Calculations with PBE, run in Quantum ESPRESSO 7.5, supplied the band gap and electronic permittivity of the 12 crystals of two elements collected in the table below. These calculations started from structures already relaxed with PBEsol. The mean atomic mass listed in the table is not a result of the calculations. It follows directly from the chemical formula.

\begin{tabular}{lrrrr}
\hline
crystal & structure & band gap (eV) & electronic relative permittivity & mean atomic mass (u) \\
\hline
AgCl & rock salt & 0.906 & 5.277 & 71.7 \\
ZnSe & wurtzite & 1.381 & 7.086 & 72.2 \\
GaP & zinc blende & 1.586 & 10.390 & 50.3 \\
LiF & rock salt & 9.201 & 2.054 & 13.0 \\
ZrO2 & P4\_2/nmc & 4.061 & 5.519 & 41.1 \\
SiO2 & P4\_12\_12 & 5.641 & 2.245 & 20.0 \\
TiO2 & I4\_1/amd & 2.149 & 6.590 & 26.6 \\
SiO2 & P6\_222 & 5.642 & 2.358 & 20.0 \\
BP & zinc blende & 1.232 & 9.115 & 20.9 \\
MgO & wurtzite & 3.514 & 3.016 & 20.2 \\
MgS & rock salt & 2.820 & 5.423 & 28.2 \\
GaN & wurtzite & 1.964 & 5.759 & 41.9 \\
\hline
\end{tabular}

- The highest electronic permittivity in the table belongs to GaP, at 10.390, while LiF sits at the other end with 2.054.
- In most cases, the crystals with the larger band gap turn out to be the ones with the lower electronic permittivity.
- Not every crystal follows suit. Although TiO2 exceeds AgCl in band gap, with 2.149 eV against 0.906 eV, its electronic permittivity of 6.590 is higher than that of AgCl, which is 5.277.
- Averaged over the 5 crystals that contain oxygen, the electronic permittivity comes to 3.946. The remaining crystals average 6.443.